The table below gives the Debye temperature, volume per atom, formation energy and density of 15 crystals of space group Cmcm, calculated with MACE-MPA-0 in MACE 0.3.16.

\begin{tabular}{lrrrr}
\hline
crystal & elastic Debye temperature (K) & volume per atom (Å³) & formation energy (eV/atom) & density (g/cm³) \\
\hline
ThPt & 142.05 & 24.583 & -1.21 & 14.4 \\
K2AgBi & 142.29 & 36.644 & -0.34 & 4.5 \\
ThRh & 184.01 & 23.439 & -0.97 & 11.9 \\
ZrPb2 & 187.72 & 25.362 & -0.04 & 11.0 \\
Ti2As2O & 234.73 & 23.999 & -1.24 & 3.6 \\
CdIrO3 & 295.31 & 11.735 & -0.94 & 10.0 \\
Al3SbAs2 & 299.40 & 20.015 & -0.14 & 4.9 \\
BaSr2O3 & 325.07 & 18.966 & -2.70 & 5.3 \\
V3Mo & 327.15 & 13.955 & -0.07 & 7.4 \\
ZrTiGe & 398.85 & 18.328 & -0.67 & 6.4 \\
Y2ZrO5 & 419.25 & 16.105 & -3.65 & 4.5 \\
BaZr2SnO6 & 472.54 & 15.356 & -2.96 & 5.8 \\
HfSi2 & 485.08 & 16.120 & -0.59 & 8.1 \\
SrTi2PbO6 & 522.16 & 12.420 & -2.87 & 6.5 \\
Al2SiO5 & 905.31 & 9.483 & -3.00 & 3.5 \\
\hline
\end{tabular}

In terms of Debye temperature, Al2SiO5 (905.31 K) and ThPt (142.05 K) mark the two ends of the range. There is a general tendency for the volume per atom to be smaller where the Debye temperature is higher, although the pattern is not strict. An exception is HfSi2 compared with CdIrO3: although the Debye temperature of HfSi2 is higher (485.08 K against 295.31 K), its volume per atom is larger (16.120 Å³ against 11.735 Å³). Although the Debye temperature of ThPt (142.05 K) is close to that of K2AgBi (142.29 K), their volumes per atom differ markedly: 24.583 Å³ against 36.644 Å³.